### Calculated Poisson's ratio, mean nearest-neighbour distance and Debye temperature for crystals of space group I4/mmm

The table covers 18 crystals of space group I4/mmm. For each one it lists the Poisson's ratio, mean nearest-neighbour distance and Debye temperature, as calculated in the unnamed plane-wave code with PBEsol.

```
crystal     Poisson's ratio  mean nearest-neighbour distance (Å)  elastic Debye temperature (K)
V7Ni                 0.3507                                2.513                            453
HfTa3C4              0.2187                                2.233                            582
AlCd2Cu5             0.3423                                2.547                            316
ScPd7As2             0.3654                                2.552                            297
Fe2NiPd5             0.3139                                2.666                            395
Ca2Sb                0.2052                                3.170                            287
ThAl8Fe4             0.2209                                2.587                            538
Nb4Sn3               0.2824                                2.908                            359
Ti2MoN3              0.3005                                2.097                            732
Fe2Ni5Pd             0.2949                                2.512                            491
Ca4Sb2O              0.2297                                2.655                            335
Cd5Te4Se             0.3202                                2.899                            202
Al4Co2CuRu           0.2638                                2.453                            566
ZrCo2Si2             0.2523                                2.350                            590
Sr3Al2O6             0.2625                                2.029                            550
CsK3I2Cl2            0.2878                                3.379                            145
K4I2BrCl             0.2822                                3.517                            166
NbW8                 0.2931                                2.723                            376
```

In most cases, going to a crystal with a higher Debye temperature brings a smaller mean nearest-neighbour distance. A counterexample is Fe2NiPd5, which has a higher Debye temperature than AlCd2Cu5 (395 K against 316 K) and still a mean nearest-neighbour distance that is larger (2.666 Å against 2.547 Å). The Debye temperature runs from 145 K for CsK3I2Cl2 up to 732 K for Ti2MoN3.

A word of caution: whether all of these crystals can be made is not something these calculations reveal. Some exist only on paper.